# Calculated electron affinity, layer spacing, ionisation energy and effective electron mass of sheets that contain sulfur

Here we look at 6 sheets that contain sulfur. For each one, the electron affinity, layer spacing, ionisation energy and effective electron mass were calculated with PBE+D3(BJ), using GPAW.

```
crystal	form	electron affinity (eV)	layer spacing (Å)	ionisation energy (eV)	electron mass (mₑ)
BiSbTe2S	2 layers	4.4	9.72	4.913	0.088
In4Se3S	2 layers	4.6	8.40	5.798	0.171
InS	4 layers	4.8	8.03	5.874	0.201
GaInSeS	3 layers	4.7	8.01	5.717	0.173
SnSeS	5 layers	5.3	5.93	6.071	0.364
ZrSn2S6	2 layers	5.7	5.83	6.572	1.243
```

In most cases, a crystal whose electron affinity is larger has a smaller layer spacing. Compare InS with GaInSeS. Although InS has the larger electron affinity of the two (4.8 eV and 4.7 eV), its layer spacing of 8.03 Å is larger than the 8.01 Å of GaInSeS. The layer spacing ranges from 5.83 Å for ZrSn2S6 up to 9.72 Å for BiSbTe2S.